### Table of sheets that contain zinc with electron affinity, mean nearest-neighbour distance, minimum direct gap and layer spacing

Here we collect electron affinity, mean nearest-neighbour distance, minimum direct gap and layer spacing of 8 sheets that contain zinc, each value calculated with PBE+D3(BJ) using Quantum ESPRESSO.

| crystal | form | electron affinity (eV) | mean nearest-neighbour distance (Å) | minimum direct gap (eV) | layer spacing (Å) |
|---|---|---|---|---|---|
| ZnBi2Se4 | 2 layers | 4.73 | 2.7752 | 0.6 | 12.59 |
| ZnCd3Cl8 | 2 layers | 4.11 | 2.5756 | 3.8 | 5.91 |
| ZnCd2Cl6 | 2 layers | 4.04 | 2.5515 | 3.9 | 5.89 |
| ZnCdCl4 | 3 layers | 3.99 | 2.5101 | 3.8 | 5.88 |
| ZnCdBr4 | 2 layers | 3.94 | 2.6698 | 3.1 | 6.28 |
| ZnCdBr2Cl2 | 2 layers | 3.90 | 2.5667 | 3.4 | 6.12 |
| MgZnCl4 | 3 layers | 3.55 | 2.4804 | 4.4 | 5.87 |
| ZnCl2 | 4 layers | 3.50 | 2.4688 | 4.3 | 5.84 |

The layer spacing and the minimum direct gap tend to move in opposite directions: a larger layer spacing usually comes with a smaller minimum direct gap. Compare ZnCd2Cl6 with ZnCdCl4: the layer spacing of ZnCd2Cl6 is larger (5.89 Å against 5.88 Å), and still its minimum direct gap is larger, at 3.9 eV against 3.8 eV. MgZnCl4 has the largest minimum direct gap in the table, at 4.4 eV, and ZnBi2Se4 the smallest, at 0.6 eV.